I ran rVV10 calculations in Quantum ESPRESSO 7.5 for 6 crystals of space group P2/m, and the table below gives the volume per atom and lattice parameter b that came out of them.

```
crystal     volume per atom (Å³)   b (Å)
MgZnCl4                   21.931  3.6295
CaZnCl4                   24.420  3.8535
ZrHfTe2Se2                28.877  3.9047
IrOsSe4                   21.138  3.6900
HfPtS4                    21.050  3.6557
ZnCdCl4                   23.444  3.7454
```

ZrHfTe2Se2 comes out with the largest volume per atom in the table (28.877 Å³), and HfPtS4 with the smallest volume per atom (21.050 Å³). The lattice parameter b and the volume per atom broadly go together here, so that a larger lattice parameter b usually comes with a larger volume per atom. An example that does not follow the pattern is IrOsSe4, whose lattice parameter b of 3.6900 Å exceeds the 3.6295 Å of MgZnCl4, while the volume per atom of IrOsSe4 (21.138 Å³) is smaller than that of MgZnCl4 (21.931 Å³).